# Table of minimum direct gap and effective hole mass for crystals that contain germanium

Calculated values of minimum direct gap and effective hole mass for 6 crystals that contain germanium follow. Method: rSCAN, program: GPAW 26.7.0. The calculations used structures previously relaxed with PBE. The mean atomic mass is not a calculated result. It follows from the formula.

```
crystal,structure,minimum direct gap (eV),hole mass (mₑ),mean atomic mass (u)
GeSnO4,Pmmm,1.0,1.64,43
Si5GeC4,I-4,1.4,0.61,26
CaSiGe2S5,Cm,1.4,0.45,42
HfGeO4,Pmmm,1.5,2.05,53
HfGeO4,Cmmm,2.0,1.72,53
Li2Al2SiGe3O12,P1,4.4,2.40,25
```

Li2Al2SiGe3O12 has the largest minimum direct gap in the table, 4.4 eV, and GeSnO4 the smallest, 1.0 eV. The effective hole mass and the minimum direct gap tend to increase together across the table. GeSnO4 and CaSiGe2S5 go against this: GeSnO4 has the larger effective hole mass (1.64 mₑ against 0.45 mₑ), yet its minimum direct gap is smaller, 1.0 eV against 1.4 eV.